This table gives elastic constant C12 and mean nearest-neighbour distance for 10 crystals that contain sulfur, all values calculated with PBE in the unnamed plane-wave code.

```
crystal	structure	C12 (GPa)	mean nearest-neighbour distance (Å)
ZnHgSiS4	I-4	23.1	2.24
OsS2	Pa-3	66.4	2.31
MgBe3Te2S2	R3m	39.7	2.31
CdZnS2	R3m	41.3	2.41
Al2CdS4	spinel	68.2	2.46
Mg3ZnSe3S	R3m	38.2	2.47
ZnHgTeS	P-4m2	23.7	2.56
Cd3Hg2Se2S3	R3m	37.7	2.60
Ge2SeS	R-3m	25.5	2.76
CdPbS2	R-3m	48.3	2.83
```

Of the crystals listed, CdPbS2 has the largest mean nearest-neighbour distance (2.83 Å) and ZnHgSiS4 the smallest mean nearest-neighbour distance (2.24 Å). Across the table, elastic constant C12 does not follow mean nearest-neighbour distance in any evident way. The mean nearest-neighbour distance of Al2CdS4 (2.46 Å) is close to that of Mg3ZnSe3S (2.47 Å), while the elastic constant C12 is 68.2 GPa and 38.2 GPa respectively.